## The density of states near the Fermi level and mean nearest-neighbour distance of crystals that contain arsenic

This section turns to 18 crystals that contain arsenic, whose density of states near the Fermi level and mean nearest-neighbour distance were computed with PBE as implemented in VASP 6.6.1 and are listed in the table that follows.

| crystal | DOS within 0.2 eV of the Fermi level (states/eV per atom) | mean nearest-neighbour distance (Å) |
|---|---|---|
| B4AsPN2 (P3m1) | 0.1 | 1.7161 |
| Li3Ag3SbAs (P3m1) | 0.1 | 2.6739 |
| Ga2Tl2SbAsP2 (Pmm2) | 0.1 | 2.5408 |
| AlGa3As2N2 (Cm) | 0.1 | 2.1044 |
| InBAs2 (P3m1) | 0.2 | 2.2957 |
| ScAlAs2 (R-3m) | 0.2 | 2.6709 |
| Ba3CaAs2O (P4/mmm) | 0.2 | 2.7542 |
| ZrHf3AsC3 (Pmmm) | 0.2 | 2.3590 |
| Hg2AsF (R3m) | 0.2 | 2.5467 |
| Cd3SbAs (Cmme) | 0.3 | 2.8192 |
| GaAl3As4 (P2/m) | 0.3 | 2.6462 |
| ZnGaHgAs2 (P2/m) | 0.4 | 2.7175 |
| Cu3AsSe4 (I-42m) | 0.4 | 2.4213 |
| CdPt5As (P4/mmm) | 0.4 | 2.6265 |
| TiCuAs (P6_3/mmc) | 0.5 | 2.4669 |
| LaFeAsO (P4/nmm) | 0.5 | 2.3523 |
| Fe2As (P4/nmm) | 0.9 | 2.4043 |
| Fe2AsP (P-6m2) | 1.0 | 2.3298 |

- The largest mean nearest-neighbour distance in the table is found for Cd3SbAs, namely 2.8192 Å, and the smallest for B4AsPN2, namely 1.7161 Å.
- The mean nearest-neighbour distance offers little guidance as to the density of states near the Fermi level here, since the two show no clear connection across the table.
- LaFeAsO and Fe2AsP share almost the same mean nearest-neighbour distance (2.3523 Å as against 2.3298 Å), and yet the density of states near the Fermi level of LaFeAsO, 0.5 states/eV per atom, stands clearly apart from the 1.0 states/eV per atom of Fe2AsP.